With LDA in VASP 6.6.1, the density of states near the Fermi level and work function were calculated for 13 films with (100) faces. The table collects the results. These calculations start from structures that had already been relaxed with PBEsol.

```
crystal,crystal structure,film,DOS within 0.2 eV of the Fermi level (states/eV per atom),work function (eV)
TiAl2(100),Cmmm,9.8 Å,0.685,4.40
ScBSe3(100),I-4m2,7.2 Å,0.150,5.79
SrPtGe3(100),I4mm,4.5 Å,0.688,4.28
HfTiSi3Ge(100),–,"9 Å, Ge at the surface",0.475,4.31
Ti3Si2C(100),–,"10 Å, C at the surface",0.525,3.28
Hf5NbN6(100),C2/m,14.2 Å,0.478,3.89
TiSi(100),–,"10 Å, Si at the surface",0.582,3.25
Cu3Sn(100),Pmmn,4.3 Å,0.492,4.88
Zr2N(100),rutile,13.4 Å,0.830,3.49
RhRu(100),C2,5.7 Å,1.325,5.12
Y2Ni2Ge(100),–,"8 Å, Ni at the surface",0.724,3.76
ZrCo2Si2(100),I4/mmm,7.4 Å,1.016,4.77
NiGe(100),–,"8 Å, Ge at the surface",0.559,4.89
```

In this table, density of states near the Fermi level and work function show no clear relation.